# Density of states near the Fermi level and product of resistivity and mean free path in a set of crystals that contain platinum

The density of states near the Fermi level and product of resistivity and mean free path shown for the following 9 crystals that contain platinum were obtained by calculation, with PBEsol as the method and the unnamed code as the code.

| crystal | DOS within 0.2 eV of the Fermi level (states/eV per atom) | resistivity × mean free path (×10⁻¹⁶ Ω m²) |
|---|---|---|
| NiCu2Pt (F-43m) | 0.98 | 10.535 |
| PdPt3 (Cmmm) | 1.83 | 4.020 |
| CuPt3 (I4/mmm) | 1.24 | 7.516 |
| PtRu (WC type) | 1.36 | 5.095 |
| PtSnSb (Pmn2_1) | 0.32 | 18.297 |
| ZnPt (WC type) | 0.50 | 7.385 |
| TiPt (Pmma) | 0.98 | 8.323 |
| Al3NiPtRu (P4mm) | 0.30 | 13.000 |
| PtSnO2 (R-3m) | 0.38 | 14.053 |

Of all entries, PdPt3 shows the smallest product of resistivity and mean free path, 4.020 ×10⁻¹⁶ Ω m², while PtSnSb shows the largest, 18.297 ×10⁻¹⁶ Ω m². Crystals with a higher density of states near the Fermi level tend to have a smaller product of resistivity and mean free path. The trend does not hold for NiCu2Pt and ZnPt. Although NiCu2Pt has a higher density of states near the Fermi level (0.98 states/eV per atom versus 0.50 states/eV per atom), its product of resistivity and mean free path is larger, at 10.535 ×10⁻¹⁶ Ω m² compared with 7.385 ×10⁻¹⁶ Ω m².